Elastic constant C12 and elastic constant C11 of crystals of space group P312

None of the values below were measured. The elastic constant C12 and elastic constant C11 of these 6 crystals of space group P312 were calculated with r2SCAN in VASP.

| crystal | C12 (GPa) | C11 (GPa) |
|---|---|---|
| GaBiSO6 | 155.49 | 322 |
| GaWBiO6 | 134.83 | 282 |
| GaBiTeO6 | 131.66 | 280 |
| Al10WMo | 72.35 | 266 |
| TaPbAsO6 | 138.29 | 261 |
| TaAl10W | 69.06 | 254 |

GaBiSO6 tops the list for elastic constant C12 with 155.49 GPa, while TaAl10W comes last with 69.06 GPa. As a rule, elastic constant C11 and elastic constant C12 rise together in this table. The tendency has exceptions, among them GaBiTeO6 and TaPbAsO6. Although the elastic constant C11 of GaBiTeO6 is higher, at 280 GPa against 261 GPa, its elastic constant C12 is lower: 131.66 GPa against 138.29 GPa.